The table below lists the lattice parameter a and band gap of 19 crystals with the spinel structure that contain sulfur, all calculated with r2SCAN in VASP 6.6.1.

```
crystal    a (Å)  band gap (eV)
CoNi2S4   9.3238           0.00
Co2CuS4   9.4260           0.00
Ni2CuS4   9.5234           0.00
Co2PdS4   9.5320           0.00
CuRh2S4   9.8047           0.00
CuIr2S4   9.8685           0.00
Ti2CuS4   9.9788           0.00
ZnCr2S4   9.9977           0.92
CaCo2S4  10.1073           1.24
MgCr2S4  10.1705           1.61
Al2CdS4  10.2980           3.02
Ga2CdS4  10.4209           1.94
ZnIn2S4  10.6415           1.87
MgSc2S4  10.6641           2.00
Sc2CdS4  10.7884           1.37
MgIn2S4  10.7963           2.20
In2CdS4  10.9234           1.75
Y2CdS4   11.2498           1.58
La2CdS4  11.7390           1.54
```

As a rule, though not without exceptions, the band gap is larger where the lattice parameter a is larger. One pair that goes against it is La2CdS4 and Al2CdS4. Although La2CdS4 has the larger lattice parameter a, 11.7390 Å compared with 10.2980 Å, its band gap of 1.54 eV is smaller than the 3.02 eV of Al2CdS4.